In the table, 12 bismuth-doped crystals appear with their distance to the site's neighbours, maximum gap near the Fermi level and change in volume per atom. Each value was calculated with PBEsol in VASP 6.6.1.

<table>
<tr><th>crystal</th><th>crystal structure</th><th>defect</th><th>mean distance to neighbours (Å)</th><th>max. gap near the Fermi level (eV)</th><th>change in volume (%)</th></tr>
<tr><td>CdHg2Te3</td><td>Imm2</td><td>Bi-doped, cell of 30 atoms</td><td>3.0282</td><td>0.24</td><td>2.4</td></tr>
<tr><td>Pb6Te5Se</td><td>P-3m1</td><td>Bi-doped, cell of 36 atoms</td><td>3.0726</td><td>0.40</td><td>-0.2</td></tr>
<tr><td>CdHgSeS</td><td>R3m</td><td>Bi-doped, −3% biaxial strain in the (0001) plane, cell of 28 atoms</td><td>2.7236</td><td>0.47</td><td>2.3</td></tr>
<tr><td>TiMnO3</td><td>R3c</td><td>Bi-doped, cell of 40 atoms</td><td>2.3018</td><td>0.54</td><td>3.1</td></tr>
<tr><td>MgFe2SnO6</td><td>R3</td><td>Bi-doped, cell of 40 atoms</td><td>2.2970</td><td>0.55</td><td>3.4</td></tr>
<tr><td>Zn2TeSe</td><td>R3m</td><td>Bi-doped, cell of 28 atoms</td><td>2.6367</td><td>0.57</td><td>1.9</td></tr>
<tr><td>Cd3HgSeS3</td><td>R3m</td><td>Bi-doped, cell of 32 atoms</td><td>2.7392</td><td>0.67</td><td>2.4</td></tr>
<tr><td>Si2GeSnO8</td><td>Cmmm</td><td>Bi-doped, cell of 48 atoms</td><td>2.1412</td><td>0.96</td><td>3.8</td></tr>
<tr><td>Hg6Si2O7</td><td>C2/m</td><td>Bi-doped, cell of 30 atoms</td><td>2.0966</td><td>1.14</td><td>6.0</td></tr>
<tr><td>MgZnO2</td><td>P3m1</td><td>Bi-doped, cell of 32 atoms</td><td>2.2212</td><td>1.42</td><td>4.9</td></tr>
<tr><td>TlPbI3</td><td>Cmcm</td><td>Bi-doped, cell of 30 atoms</td><td>3.1474</td><td>1.72</td><td>0.4</td></tr>
<tr><td>Si2SnO6</td><td>C2</td><td>Bi-doped, cell of 36 atoms</td><td>2.1083</td><td>2.15</td><td>1.3</td></tr>
</table>

Crystals with a larger distance to the site's neighbours mostly had a smaller change in volume per atom, though the tendency was not strict. This did not hold for Bi-doped TiMnO3 and Bi-doped Si2SnO6. Although the distance to the site's neighbours was larger for Bi-doped TiMnO3 (2.3018 Å) than for Bi-doped Si2SnO6 (2.1083 Å), the change in volume per atom of Bi-doped TiMnO3 (3.1 %) was larger than that of Bi-doped Si2SnO6 (1.3 %). Although their distances to the site's neighbours were close (2.0966 Å for Bi-doped Hg6Si2O7, 2.1083 Å for Bi-doped Si2SnO6), the changes in volume per atom differed clearly: 6.0 % against 1.3 %.